We calculated the work function and density of states near the Fermi level of 6 sheets that contain tellurium with PBEsol in GPAW 26.7.0. The table collects the results. The structures had been relaxed with PBE+D3(BJ) before these calculations.

```
crystal	form	work function (eV)	DOS within 0.2 eV of the Fermi level (states/eV per atom)
SiTe2	parallel, Te over a deeper Te	4.818	0.473
HfTe3	single layer	4.718	0.339
HfTe2	single layer	4.704	0.294
ZrTeSe	single layer	4.964	0.272
HfTeSe	5 layers	4.949	0.225
ZrHf2Te3Se3	2 layers	4.979	0.204
```

In general, the work function is smaller for crystals whose density of states near the Fermi level is higher. Against this tendency, SiTe2 has a higher density of states near the Fermi level than HfTe2 (0.473 states/eV per atom and 0.294 states/eV per atom) and still a larger work function (4.818 eV and 4.704 eV).